The following table contains the formation energy and mean nearest-neighbour distance of 14 crystals of four elements. None of the values are measured. They were obtained from calculations with r2SCAN in VASP.

| crystal | formation energy (eV/atom) | mean nearest-neighbour distance (Å) |
|---|---|---|
| Cd6Te2Se3S (C2/m) | -0.5459 | 2.799 |
| GaAgHg2Se4 (I-42m) | -0.3880 | 2.518 |
| CdCu2SnSe4 (I-42m) | -0.4533 | 2.473 |
| HfTi7Si7Ge (Pm) | -0.7763 | 2.498 |
| Al2Ga2SbN3 (Cm) | -0.4932 | 1.988 |
| Al2CdS2O2 (Imma) | -1.7265 | 2.139 |
| Ti2VWS8 (Cmm2) | -1.0247 | 2.333 |
| Cu2HgSnTe4 (Ama2) | -0.1785 | 2.644 |
| NiPd3Pt2Si3 (Pm) | -0.6763 | 2.390 |
| Ba2HgB2O6 (R-3m) | -2.4909 | 1.732 |
| Al2CdSnO6 (P-6m2) | -1.7819 | 1.990 |
| CuAu3Sn2Sb2 (P2) | -0.0475 | 2.743 |
| ZnCdSn2Sb4 (I-4) | -0.0923 | 2.723 |
| MgNbVO6 (Cm) | -2.8237 | 1.810 |

As a rule, though not without exceptions, the crystals whose mean nearest-neighbour distance is larger are also those whose formation energy is higher. The comparison of Cd6Te2Se3S with GaAgHg2Se4 runs against this pattern. Although Cd6Te2Se3S has a larger mean nearest-neighbour distance (2.799 Å versus 2.518 Å), its formation energy of -0.5459 eV/atom is lower than that of GaAgHg2Se4 (-0.3880 eV/atom). Averaged over the 4 crystals that contain oxygen, the formation energy is -2.2058 eV/atom. For the remaining crystals the mean is -0.4676 eV/atom.